Mean nearest-neighbour distance and formation energy in crystals of two elements, calculated values

The table lists the mean nearest-neighbour distance and formation energy of 11 crystals of two elements, calculated with r2SCAN+D3(BJ)+SOC in the unnamed code.

\begin{tabular}{lrrr}
\hline
crystal & structure & mean nearest-neighbour distance (Å) & formation energy (eV/atom) \\
\hline
Sn3N4 & P6\_3/m & 2.0253 & 0.1671 \\
W2Mo3 & I4/mmm & 2.7230 & 0.0013 \\
Al7Cu & Cmmm & 2.7313 & -0.0093 \\
Nb2Mo3 & I4/mmm & 2.7369 & -0.1331 \\
AgBr & CsCl type & 3.0605 & -0.3996 \\
Mo3B2 & P4/mbm & 2.1839 & -0.4177 \\
AgBr & zinc blende & 2.6839 & -0.5024 \\
AgBr & rock salt & 2.8688 & -0.5674 \\
Nb3B2 & P4/mbm & 2.2193 & -0.7345 \\
Ta3B2 & P4/mbm & 2.2318 & -0.7640 \\
V3B2 & P4/mbm & 2.0712 & -0.8187 \\
\hline
\end{tabular}

The formation energy does not follow the mean nearest-neighbour distance in any clear way here. In the series V3B2 2.0712 Å, Nb3B2 2.2193 Å, Ta3B2 2.2318 Å, one element moves down its group and the mean nearest-neighbour distance rises at each step.